### Calculated mean nearest-neighbour distance and work function of films that contain hafnium

Each of the 17 films that contain hafnium in the table was calculated with r2SCAN in the unnamed plane-wave code, and the columns give the resulting mean nearest-neighbour distance and work function.

```
crystal          crystal structure                     film  mean nearest-neighbour distance (Å)  work function (eV)
HfO2(110)                 P4_2/mnm                    3.5 Å                               2.0429               5.915
Zr3HfO8(001)                  Immm                    3.5 Å                               2.0503               5.797
HfCo4Ge6(001)                I-42m                    4.3 Å                               2.3848               5.057
HfB2(11-20)                 P6/mmm                    7.8 Å                               2.0044               4.296
Hf2In5(100)                 P4/mbm                    5.1 Å                               3.0359               4.261
Hf4ZnCuPt2(110)                  –   9 Å, Zn at the surface                               2.7660               4.253
HfGaNi(10-10)                P-62m                   11.8 Å                               2.5300               4.053
ZrHf2TiSi4(100)                  –  11 Å, Ti at the surface                               2.5880               3.964
ZrHfSn(10-10)                P-62m                    6.7 Å                               2.9268               3.932
Hf2TaSi2(100)               P4/mbm                    6.8 Å                               2.5851               3.927
HfTi2TaSi4(010)                  –  10 Å, Hf at the surface                               2.4756               3.844
HfCr2(10-10)              P6_3/mmc                   13.0 Å                               2.5325               3.694
HfTiCN(11-20)                  R3m                    4.7 Å                               2.0845               3.393
ZrHf(11-20)                WC type                    4.8 Å                               2.9714               3.244
HfSi(100)                        –  14 Å, Hf at the surface                               2.5616               2.656
ZrHfTiN3(010)                 Imm2                    4.4 Å                               2.1588               2.574
Y4HfN5(110)                   I4/m                   21.3 Å                               2.3005               1.825
```

No clear tendency links the work function of these crystals to their mean nearest-neighbour distance. The 3 crystals that contain nitrogen have a mean work function of 2.597 eV, the others a mean of 4.207 eV. The work function ranges from 1.825 eV for Y4HfN5(110) to 5.915 eV for HfO2(110). The mean nearest-neighbour distance of HfB2(11-20) is 2.0044 Å and that of Hf2In5(100) is 3.0359 Å, although their work function is nearly the same: 4.296 eV against 4.261 eV.